Here we look at 14 films that contain barium. For each one, the table gives the surface energy, band gap and electron affinity, calculated with r2SCAN using the unnamed code.

<table>
<tr><th>crystal</th><th>crystal structure</th><th>film</th><th>surface energy (J/m²)</th><th>band gap (eV)</th><th>electron affinity (eV)</th></tr>
<tr><td>BaAlGeF(101)</td><td>P4/nmm</td><td>7.7 Å</td><td>0.70</td><td>0.1</td><td>2.03</td></tr>
<tr><td>BaAgP(11-20)</td><td>P6_3/mmc</td><td>11.1 Å</td><td>0.83</td><td>0.5</td><td>2.91</td></tr>
<tr><td>BaNaP(10-10)</td><td>P-62m</td><td>13.6 Å</td><td>0.64</td><td>0.9</td><td>1.50</td></tr>
<tr><td>Ba2Sr2P2O(100)</td><td>I4/mmm</td><td>4.8 Å</td><td>0.60</td><td>0.9</td><td>1.35</td></tr>
<tr><td>Ba2FeBiO6(110)</td><td>Fm-3m</td><td>8.7 Å</td><td>0.75</td><td>1.0</td><td>4.10</td></tr>
<tr><td>BaMo3Te3(0001)</td><td>P6_3/m</td><td>4.6 Å</td><td>0.64</td><td>1.1</td><td>3.67</td></tr>
<tr><td>BaSrO2(11-20)</td><td>R-3m</td><td>5.7 Å</td><td>1.22</td><td>1.4</td><td>1.29</td></tr>
<tr><td>BaTiAg2S4(010)</td><td>I222</td><td>7.0 Å</td><td>0.26</td><td>1.5</td><td>4.33</td></tr>
<tr><td>BaTiS4(001)</td><td>C2/c</td><td>11.1 Å</td><td>0.29</td><td>1.5</td><td>3.90</td></tr>
<tr><td>BaAgSeF(100)</td><td>P4/nmm</td><td>8.6 Å</td><td>0.62</td><td>1.6</td><td>2.24</td></tr>
<tr><td>BaSe2(010)</td><td>C2/c</td><td>4.8 Å</td><td>0.45</td><td>1.7</td><td>3.82</td></tr>
<tr><td>BaMg2As2(11-20)</td><td>P-3m1</td><td>13.4 Å</td><td>0.75</td><td>1.7</td><td>2.46</td></tr>
<tr><td>BaO2(001)</td><td>I4/mmm</td><td>6.9 Å</td><td>0.34</td><td>2.9</td><td>1.63</td></tr>
<tr><td>BaMgF4(010)</td><td>Cmc2_1</td><td>14.6 Å</td><td>0.37</td><td>7.6</td><td>0.91</td></tr>
</table>

For this set of crystals, there is no clear link between the electron affinity and the surface energy. The 3 crystals that contain fluorine have a mean electron affinity of 1.73 eV. For the others, the mean is 2.81 eV. The electron affinity runs from 0.91 eV for BaMgF4(010) up to 4.33 eV for BaTiAg2S4(010).